Calculated elastic constant C11, shear modulus, maximum zone-centre phonon frequency without LO shift and longitudinal speed of sound of crystals of three elements

This table gives the elastic constant C11, shear modulus, maximum zone-centre phonon frequency without LO shift and longitudinal speed of sound of 13 crystals of three elements, as obtained from r2SCAN calculations carried out in the unnamed plane-wave code.

| crystal | C11 (GPa) | shear modulus (GPa) | max. phonon at Γ, no LO shift (cm⁻¹) | longitudinal speed of sound (km/s) |
|---|---|---|---|---|
| HfTiC2 (P4/nmm) | 497.63 | 189.37 | 696 | 7.4 |
| CdHg4S5 (I-4m2) | 85.18 | 15.02 | 273 | 3.4 |
| TiAl6W (P4/mmm) | 239.62 | 106.19 | 383 | 7.2 |
| ScIn3N4 (P3m1) | 227.41 | 54.10 | 626 | 6.0 |
| WPbO4 (I4_1/amd) | 116.41 | 16.47 | 954 | 3.6 |
| Al3BiO6 (R3) | 377.67 | 100.67 | 755 | 7.2 |
| NbWSi4 (P4/mmm) | 344.01 | 175.39 | 410 | 7.6 |
| ZrWN (P3m1) | 419.71 | 121.73 | 548 | 6.0 |
| Al2BiAs (P3m1) | 101.02 | 31.54 | 345 | 4.4 |
| ZnGeSb2 (I-42d) | 82.46 | 32.02 | 227 | 4.1 |
| MgSiO3 (R3c) | 498.61 | 155.79 | 859 | 10.6 |
| AgGaS2 (P3m1) | 113.07 | 21.48 | 367 | 4.6 |
| VWC (I-4m2) | 572.31 | 123.92 | 835 | 5.9 |

Looking down the table, one sees that the maximum zone-centre phonon frequency without LO shift mostly follows the elastic constant C11: crystals with a higher elastic constant C11 usually have a higher maximum zone-centre phonon frequency without LO shift. The trend does not hold for ZrWN and WPbO4. Although ZrWN has the higher elastic constant C11 of the two (419.71 GPa against 116.41 GPa), its maximum zone-centre phonon frequency without LO shift is lower than that of WPbO4 (548 cm⁻¹ against 954 cm⁻¹). The highest maximum zone-centre phonon frequency without LO shift in the table belongs to WPbO4, with 954 cm⁻¹, and the lowest maximum zone-centre phonon frequency without LO shift to ZnGeSb2, with 227 cm⁻¹.